## Calculated density and lattice parameter a of crystals with the cubic perovskite structure

The table below lists the density and lattice parameter a of 9 crystals with the cubic perovskite structure, calculated with LDA in VASP 6.6.1. The mean atomic mass is not a product of the calculations. It is fixed by the chemical formula.

```
crystal	mean atomic mass (u)	density (g/cm³)	a (Å)
KGeO3	31.9	4.9	3.7766
TlNiF3	64.0	8.4	3.9812
KCrF3	29.6	3.7	4.0443
KZnF3	32.3	4.3	3.9779
CsCaF3	46.0	4.4	4.4129
TlCoF3	64.1	8.2	4.0170
SrIrS3	75.2	6.1	4.6686
BaScO3	46.1	5.5	4.1166
KAuF3	58.6	6.0	4.3299
```

Of the crystals in the table, TlNiF3 has the highest density (8.4 g/cm³) and KCrF3 the lowest (3.7 g/cm³). A higher mean atomic mass generally goes together with a higher density in this table. The tendency does not hold for SrIrS3 and TlNiF3. Although the mean atomic mass of SrIrS3 is higher (75.2 u, compared with 64.0 u), its density of 6.1 g/cm³ is lower than the 8.4 g/cm³ of TlNiF3. The lower density of SrIrS3 despite its heavier atoms is explained by its volume per atom, which is 20.35 Å³, compared with 12.62 Å³ for TlNiF3. Of the crystals in the table, 4 contain potassium. Their mean density is 4.7 g/cm³, while that of the other crystals is 6.5 g/cm³.